**Calculated mean nearest-neighbour distance and band gap of crystals of space group I4/mmm that contain oxygen**

For 9 crystals of space group I4/mmm that contain oxygen, the mean nearest-neighbour distance and band gap were calculated with PBE+D3 using CP2K 2026.2, and the results are collected in the following table. While the other quantities were calculated, the mean atomic mass is obtained simply from the formula.

| crystal | mean nearest-neighbour distance (Å) | band gap (eV) | mean atomic mass (u) |
|---|---|---|---|
| CsO2 | 1.92 | 0.000 | 54.97 |
| Sr2MgCu2Bi2O8 | 2.17 | 0.000 | 58.17 |
| La2CuO4 | 2.22 | 0.000 | 57.91 |
| Bi2SO2 | 2.52 | 0.689 | 96.40 |
| Bi2SeO2 | 2.54 | 0.375 | 105.79 |
| Sr2CuI2O2 | 2.58 | 0.000 | 74.94 |
| Ca5S4O | 2.64 | 2.362 | 34.46 |
| Ca5Se4O | 2.70 | 1.923 | 53.23 |
| Ca5Te4O | 2.80 | 1.228 | 72.68 |

Crystals with a larger band gap tend to have a larger mean nearest-neighbour distance as well, although the relation is not strict. The comparison of Bi2SO2 with Sr2CuI2O2 runs against this pattern. Although Bi2SO2 has a larger band gap (0.689 eV versus 0.000 eV), its mean nearest-neighbour distance of 2.52 Å is smaller than that of Sr2CuI2O2 (2.58 Å). In the series Ca5S4O 2.64 Å, Ca5Se4O 2.70 Å, Ca5Te4O 2.80 Å, only one element changes, moving down a group of the periodic table, and the mean nearest-neighbour distance rises at each step.